Mean nearest-neighbour distance and band gap of single layers

Below are the mean nearest-neighbour distance and band gap for 14 single layers, calculated with PBEsol as implemented in GPAW 26.7.0.

| crystal | mean nearest-neighbour distance (Å) | band gap (eV) |
|---|---|---|
| PtSnTeSe2S | 2.5102 | 0.904 |
| Pt2SeS3 | 2.3936 | 1.533 |
| In2SbBr | 2.9139 | 1.087 |
| Ge | 2.3427 | 0.000 |
| Zr2PTe2 | 2.7165 | 0.000 |
| Ti2Te3S | 2.5722 | 0.000 |
| MoO2 | 2.0203 | 0.988 |
| TaMoS4 | 2.4150 | 0.000 |
| GaTeCl | 2.3492 | 2.304 |
| Bi2As2Te5Se | 2.8005 | 0.571 |
| YVS6 | 2.2793 | 0.000 |
| BaZrPCl | 2.7447 | 0.486 |
| Sn4SO3 | 2.1864 | 1.745 |
| Sn4TeSe3S4 | 2.6439 | 0.386 |

Sorting by mean nearest-neighbour distance tells little about the band gap here, as the two do not appear to be related. Ge and GaTeCl are close in mean nearest-neighbour distance (2.3427 Å compared with 2.3492 Å) while their band gap values, 0.000 eV and 2.304 eV, are well apart.